## Films with (11-20) faces, with computed ionisation energy, mean nearest-neighbour distance, minimum direct gap and surface energy

Listed below are the ionisation energy, mean nearest-neighbour distance, minimum direct gap and surface energy of 8 films with (11-20) faces. None of the values is taken from experiment: each was calculated with PBEsol, with SIESTA used for the runs.

```
crystal	crystal structure	film	ionisation energy (eV)	mean nearest-neighbour distance (Å)	minimum direct gap (eV)	surface energy (J/m²)
Ga2PN(11-20)	P3m1	3.5 Å	5.46	1.961	2.285	0.5
InSb(11-20)	wurtzite	4.7 Å	4.93	2.798	1.396	0.4
In2SbP(11-20)	R3m	6.7 Å	4.76	2.629	0.582	0.5
InAlSb2(11-20)	R3m	8.9 Å	4.66	2.715	1.067	0.5
CaCu2S2(11-20)	P-3m1	11.5 Å	3.88	2.386	1.490	0.8
SrAl2Si2(11-20)	P-3m1	4.2 Å	3.84	2.603	0.860	1.0
CaIn2P2(11-20)	P6_3/mmc	8.0 Å	3.76	2.585	0.550	0.9
La2O3(11-20)	P-3m1	9.8 Å	3.70	2.334	3.263	1.2
```

Crystals with a higher ionisation energy are generally found to have a lower surface energy, although the trend is not followed in every case. If Ga2PN(11-20) is compared with InSb(11-20), the tendency is seen to be reversed. The ionisation energy of Ga2PN(11-20) (5.46 eV) is higher than that of InSb(11-20) (4.93 eV), whereas its surface energy (0.5 J/m²) is higher than that of InSb(11-20) (0.4 J/m²). At one end of the range lies La2O3(11-20), whose surface energy of 1.2 J/m² is the highest in the table. At the other end lies InSb(11-20), with 0.4 J/m². The table may be divided into the 3 crystals that contain antimony and the others. The mean surface energy is 0.5 J/m² in the first group and 0.9 J/m² in the second.